**Table of distance to the site's neighbours, change in volume per atom and substitution energy for point defects in crystals that contain lithium**

This table gives calculated values of the distance to the site's neighbours, change in volume per atom and substitution energy for 9 point defects in crystals that contain lithium, obtained with PET-OMat-S in UPET.

```
crystal	crystal structure	defect	mean distance to neighbours (Å)	change in volume (%)	substitution energy (eV)
Li4TiNb3	R-3m	Mn-doped, −1% biaxial strain in the (111) plane, cell of 32 atoms	2.6296	0.130	-1.8
LiPd3	Cu3Au type	As-doped, cell of 32 atoms	2.7524	0.945	0.1
LiFeP	P4/nmm	As-doped, cell of 24 atoms	2.3261	1.250	0.8
Li5TiP3	C2/c	V-doped, cell of 36 atoms	2.3182	-1.104	1.1
LiP5	Pna2_1	Si-doped, cell of 24 atoms	2.3025	0.038	1.3
LiPd2Sn	Heusler	Co-doped, cell of 32 atoms	2.6920	-0.954	1.4
Li6CoCl8	Fm-3m	Zn-doped, cell of 30 atoms	2.4902	-0.430	2.3
LiSi2N3	Cmc2_1	In-doped, cell of 36 atoms	2.0897	4.242	5.2
LiCl	rock salt	Pt-doped, cell of 32 atoms	2.6864	3.509	5.6
```

The substitution energy ranges from -1.8 eV for Mn-doped Li4TiNb3 to 5.6 eV for Pt-doped LiCl. Knowing the substitution energy of a crystal in this table does not allow a useful estimate of its change in volume per atom.